Maximum shift of a host atom and outward shift of the neighbours of tungsten vacancies

All of the numbers in the following table come from calculations with PBE+D3(BJ), run in VASP. They give the maximum shift of a host atom and outward shift of the neighbours of 8 tungsten vacancies.

| crystal | crystal structure | defect | max. shift of a host atom (Å) | mean outward shift of neighbours (Å) |
|---|---|---|---|---|
| WSe2 | P6_3/mmc | W vacancy, cell of 23 atoms | 0.05 | −0.04 |
| W3MoSe8 | Pmm2 | W vacancy (site 2 of 3), cell of 23 atoms | 0.06 | −0.04 |
| TaWSe4 | P-6m2 | W vacancy, cell of 23 atoms | 0.07 | −0.01 |
| W3MoSeS7 | P3m1 | W vacancy (site 3 of 3), cell of 47 atoms | 0.08 | 0.00 |
| WMoP2Cl2 | P3m1 | W vacancy, cell of 23 atoms | 0.20 | −0.11 |
| WSeS | P-6m2 | W vacancy (next to 6 S), cell of 35 atoms | 0.31 | 0.02 |
| WMoTeS3 | P3m1 | W vacancy (next to 6 S), cell of 35 atoms | 0.32 | 0.03 |
| TaWS4 | P-3m1 | W vacancy, cell of 35 atoms | 0.32 | 0.02 |

There is a clear trend between the maximum shift of a host atom and the outward shift of the neighbours. On the whole, the crystals with a larger maximum shift of a host atom also show a larger outward shift of the neighbours. Not every pair follows the trend, however. The W vacancy in WMoP2Cl2 has a larger maximum shift of a host atom than the W vacancy in TaWSe4, with 0.20 Å compared with 0.07 Å, but its outward shift of the neighbours of −0.11 Å is smaller than the −0.01 Å of the W vacancy in TaWSe4. If we separate the crystals that contain selenium from the others, we find a mean maximum shift of a host atom of 0.11 Å for these 5 and 0.28 Å for the remaining ones.